For 7 crystals of space group Fm-3m, we collect here the band gaps as obtained from LAK calculations carried out in VASP 6.6.1. The crystal structures entering these calculations had been relaxed with PBEsol in a prior step. The mean atomic mass is not a result of the calculations but follows directly from the chemical formula.

| crystal | band gap (eV) | mean atomic mass (u) |
|---|---|---|
| Cs2LaAgCl6 | 4.26 | 72.5 |
| SrHf2PbO6 | 3.81 | 74.8 |
| SrZr2PbO6 | 3.67 | 57.3 |
| Ba2HfTiO6 | 3.05 | 59.7 |
| SrTi2PbO6 | 2.55 | 48.7 |
| K2TaNbO6 | 2.45 | 44.8 |
| Ba2ZrRuO6 | 0.00 | 56.3 |

Crystals with a larger band gap tend to have a higher mean atomic mass as well. Among the departures from this tendency is Cs2LaAgCl6. Its band gap of 4.26 eV exceeds the 3.81 eV of SrHf2PbO6, whereas its mean atomic mass (72.5 u) is lower than the 74.8 u found for SrHf2PbO6. When one element is replaced by the next down its group of the periodic table, the band gap rises at each step: SrTi2PbO6 2.55 eV, SrZr2PbO6 3.67 eV, SrHf2PbO6 3.81 eV. Of all entries, Cs2LaAgCl6 shows the largest band gap and Ba2ZrRuO6 the smallest.